This table contains 10 crystals that contain tellurium together with their formation energy and elastic constant C11, each calculated with r2SCAN as implemented in GPAW 26.7.0.

```
crystal     structure  formation energy (eV/atom)  C11 (GPa)
NbCu3Te3Se        R3m                      -0.435      70.58
SrTe        rock salt                      -2.035      82.34
TlCuTe2         P-4m2                      -0.186      70.08
NbTe4          P4/mcc                      -0.370      85.27
AgInTe2         I-42d                      -0.377      53.71
CsKMgTe2        P-4m2                      -0.899      29.55
NaAuTe       P6_3/mmc                      -0.619     103.85
AlCd2CuTe4      I-42m                      -0.487      62.95
GaAuTe2         I-42d                      -0.286      73.16
Mg2AlCuTe4      I-42m                      -0.723      59.45
```

The highest elastic constant C11 in the table is found for NaAuTe, with 103.85 GPa. The lowest elastic constant C11 is that of CsKMgTe2, with 29.55 GPa. No clear relation between the elastic constant C11 and the formation energy is apparent in this table.